# Bulk modulus and Debye temperature across crystals of space group P-43m, computed values

For 17 crystals of space group P-43m we computed the bulk modulus and Debye temperature with SevenNet-l3i5 in SevenNet, and the results are collected in the table.

| crystal | bulk modulus (GPa) | elastic Debye temperature (K) |
|---|---|---|
| Mn8Ru4Si3Ge | 219.09 | 327.04 |
| GaAl3N4 | 189.30 | 777.42 |
| AlIn3Bi4 | 32.86 | 115.75 |
| Ga3InSb4 | 29.37 | 183.39 |
| V4Co4SiGe3 | 181.19 | 292.91 |
| CaZn3O4 | 109.20 | 345.27 |
| Y4Ni3PtSb4 | 98.98 | 254.21 |
| Mn3BeSe4 | 65.41 | 217.03 |
| Cd4Te3Se | 36.04 | 154.41 |
| Ga3InN4 | 159.49 | 500.85 |
| Si4GeC3 | 106.15 | 640.85 |
| Si4Ge3C | 82.83 | 392.24 |
| FeCu3S4 | 33.62 | 209.49 |
| Na3CaLuSe4 | 31.02 | 188.36 |
| Y3GaN4 | 119.20 | 349.46 |
| Al3BP4 | 108.22 | 557.86 |
| V4Co4Si3Ge | 208.56 | 357.51 |

The Debye temperature and the bulk modulus broadly move together here. Where the Debye temperature is higher, the bulk modulus is mostly higher too. An example that breaks the trend is Si4GeC3, which has a higher Debye temperature than Mn8Ru4Si3Ge (640.85 K and 327.04 K) but a bulk modulus that is lower (106.15 GPa and 219.09 GPa). The mean bulk modulus is 44.16 GPa among the 3 crystals that contain selenium and 119.86 GPa among the rest.